## Table of band gaps: crystals that contain copper

Using VASP at the G0W0@PBEsol level, I obtained the band gaps of 7 crystals that contain copper, as listed below. Before these calculations, I relaxed the crystal structures with LDA. The mean atomic mass is not a result of my calculations. It follows directly from the formula.

```
crystal,structure,mean atomic mass (u),band gap (eV)
Cu2O,Pn-3m,48,1.16
InCuO2,P6_3/mmc,53,1.64
GaInCu2O4,P2/m,47,1.86
GaCuO2,P6_3/mmc,41,2.27
AlCuC2O6,R-3,21,2.91
AlCuO2,P6_3/mmc,31,3.00
CuScO2,P6_3/mmc,35,3.48
```

Crystals with a higher mean atomic mass mostly have a smaller band gap. Not every pair follows this. For CuScO2 the mean atomic mass is 35 u and for AlCuC2O6 it is 21 u, so CuScO2 has the higher mean atomic mass, yet the band gap of CuScO2, 3.48 eV, is larger than that of AlCuC2O6, 2.91 eV. Among these crystals, the band gap of CuScO2 is largest, at 3.48 eV, while that of Cu2O is smallest, at 1.16 eV.